**Table of density and volume per atom for crystals of two elements**

The table listed the density and volume per atom of 10 crystals of two elements, calculated with PBEsol+D4 in the unnamed plane-wave code. The mean atomic mass listed for each crystal followed from its formula and was not computed.

```
crystal	structure	mean atomic mass (u)	density (g/cm³)	volume per atom (Å³)
MgTe	wurtzite	76	3.9	32.72
InTe	rock salt	121	7.0	28.56
TlCl	CsCl type	120	7.2	27.81
HgTe	I-4m2	164	10.5	25.85
PtSe2	CdI2 type	118	9.6	20.27
NaCl	CsCl type	29	2.4	20.14
ScAs	rock salt	60	5.1	19.43
KF	rock salt	29	2.6	18.47
CuF2	P2_1/c	34	5.0	11.17
IrO2	Pa-3	75	13.1	9.49
```

The volume per atom ranged from 9.49 Å³ for IrO2 to 32.72 Å³ for MgTe. The table showed a tendency for crystals of higher mean atomic mass to have a larger volume per atom. An exception was IrO2: its mean atomic mass of 75 u was higher than the 29 u of NaCl, yet its volume per atom, 9.49 Å³, was smaller than that of NaCl, 20.14 Å³. For MgTe the mean atomic mass came to 76 u and for IrO2 to 75 u, almost the same, yet the volume per atom was 32.72 Å³ for MgTe and 9.49 Å³ for IrO2.